Point defects in crystals that contain tellurium: maximum gap near the Fermi level and maximum shift of a host atom

The table lists the maximum gap near the Fermi level and maximum shift of a host atom of 7 point defects in crystals that contain tellurium, calculated with rev-vdW-DF2 in Quantum ESPRESSO.

```
crystal,crystal structure,defect,max. gap near the Fermi level (eV),max. shift of a host atom (Å)
MoTeSe,P-3m1,"Cu interstitial, cell of 25 atoms",0.235,0.092
Ge2As2Te5,P-3m1,"F interstitial, cell of 37 atoms",0.268,0.066
W2Te2SeS,P3m1,"H interstitial, cell of 25 atoms",0.332,0.035
GeBi4Te7,P-3m1,"Ge-on-Bi antisite (site 2 of 2), cell of 36 atoms",0.349,0.171
ScGeBi3Te7,P3m1,"Te vacancy (site 4 of 7), cell of 35 atoms",0.425,0.260
WMo3Te2Se6,P3m1,"Te-on-Se antisite (site 3 of 6), cell of 36 atoms",0.597,0.096
Sc2Ge2Te5,P-3m1,"O interstitial, cell of 37 atoms",0.754,1.298
```

The maximum gap near the Fermi level ranges from 0.235 eV for the Cu interstitial in MoTeSe to 0.754 eV for the O interstitial in Sc2Ge2Te5. Crystals with a larger maximum shift of a host atom mostly have a larger maximum gap near the Fermi level as well. The Cu interstitial in MoTeSe runs against this tendency: its maximum shift of a host atom is larger than that of the H interstitial in W2Te2SeS (0.092 Å against 0.035 Å), yet its maximum gap near the Fermi level is smaller (0.235 eV against 0.332 eV).